For 12 crystals that contain iodine, the band gaps are given in the following table. The values were obtained from calculations with PBEsol in GPAW. The mean atomic mass in the table is not a result of the calculations. It follows directly from the formula. It should be kept in mind that such calculations cannot tell whether every crystal listed here can actually be made. Some are known only from calculations.

\begin{tabular}{lrrr}
\hline
crystal & structure & band gap (eV) & mean atomic mass (u) \\
\hline
TlAu3IN & P3m1 & 0.270 & 156.03 \\
K2PtI6 & P4/mnc & 0.835 & 114.96 \\
Bi4SbIO4 & C2/m & 0.000 & 114.86 \\
Cs2SnI3Br3 & Fmm2 & 0.282 & 111.66 \\
BiAsPI & P3m1 & 0.000 & 110.44 \\
LuCuAsI & P3m1 & 1.081 & 110.08 \\
MnBiSe2I & C2/m & 0.311 & 109.75 \\
Cs2ICl & P4/mmm & 4.145 & 107.04 \\
LiAg3I4 & P-43m & 1.798 & 104.77 \\
FeNiSbI & P3m1 & 0.000 & 90.80 \\
K2Na2I2O & I4/mmm & 1.435 & 56.28 \\
LiAlPI & P6\_3mc & 0.000 & 47.95 \\
\hline
\end{tabular}

The mean atomic mass does not follow the band gap in any clear way for the crystals listed here.